Calculations with SevenNet-l3i5+D3(BJ) in SevenNet 0.13.0 give the density and lattice parameter a listed below for 13 crystals of the CdI2 type. The mean atomic mass is given by the formula of each crystal and does not come from the calculations.

| crystal | density (g/cm³) | a (Å) | mean atomic mass (u) |
|---|---|---|---|
| ZrS2 | 3.903 | 3.643 | 51.8 |
| ZrSe2 | 5.576 | 3.747 | 83.1 |
| SnSe2 | 5.845 | 3.834 | 92.2 |
| PtO2 | 10.584 | 3.153 | 75.7 |
| MgCl2 | 2.434 | 3.619 | 31.7 |
| CdI2 | 5.728 | 4.245 | 122.1 |
| HfO2 | 8.455 | 3.227 | 70.2 |
| HfS2 | 6.204 | 3.602 | 80.9 |
| PtS2 | 8.115 | 3.568 | 86.4 |
| HfSe2 | 7.605 | 3.717 | 112.1 |
| SnO2 | 6.257 | 3.222 | 50.2 |
| SnS2 | 4.486 | 3.659 | 60.9 |
| PbI2 | 6.077 | 4.561 | 153.7 |

The lattice parameter a broadly follows the mean atomic mass: where the mean atomic mass is higher, the lattice parameter a is mostly larger too. One exception concerns PtO2 and MgCl2. The mean atomic mass is higher for PtO2 (75.7 u) than for MgCl2 (31.7 u), while the lattice parameter a of PtO2, at 3.153 Å, is smaller than that of MgCl2, at 3.619 Å. A further exception is PtS2. Its mean atomic mass of 86.4 u is higher than the 60.9 u of SnS2, yet its lattice parameter a, 3.568 Å, is smaller than that of SnS2 (3.659 Å). The series SnO2 3.222 Å, SnS2 3.659 Å, SnSe2 3.834 Å exchanges one element for the next heavier member of its group. At each step, the lattice parameter a becomes larger.